For 8 point defects in crystals that contain tellurium, the table reports the distance to the site's neighbours, change in volume per atom and substitution energy, computed at the SevenNet-l3i5 level in SevenNet.

```
crystal      crystal structure                      defect  mean distance to neighbours (Å)  change in volume (%)  substitution energy (eV)
SrGa2Te4                  Cccm  Ag-doped, cell of 28 atoms                             3.68                  -0.9                      3.58
Te                      P3_121  Cl-doped, cell of 27 atoms                             2.89                   1.1                     -0.58
GeTe                       R3m  Ga-doped, cell of 32 atoms                             3.08                  -0.3                     -0.17
In3CuAs2Te2              P-4m2  Hg-doped, cell of 32 atoms                             2.85                   2.5                      0.19
Mg2Cd3Te5                  R3m  Ga-doped, cell of 30 atoms                             2.72                  -1.0                      0.45
PtBiTe                   P2_13  Br-doped, cell of 24 atoms                             2.89                  -0.5                      0.52
AlCuTe2                  I-42d  Ga-doped, cell of 32 atoms                             2.67                   0.1                      0.29
Sn4TeSe2S5                  Cm  As-doped, cell of 24 atoms                             2.72                  -1.0                      0.99
```

The change in volume per atom and the substitution energy broadly move in opposite directions: where the change in volume per atom is larger, the substitution energy is usually lower. Ag-doped SrGa2Te4 and Ga-doped Mg2Cd3Te5 run against the tendency: with a change in volume per atom of -0.9 % against -1.0 %, Ag-doped SrGa2Te4 has the larger change in volume per atom, whereas its substitution energy, 3.58 eV against 0.45 eV, is higher. Within the table, the substitution energy is highest for Ag-doped SrGa2Te4, at 3.58 eV, and lowest for Cl-doped Te, at -0.58 eV.

Each defect is neutral. The reference for its energy is the exchange of atoms with the pure elements.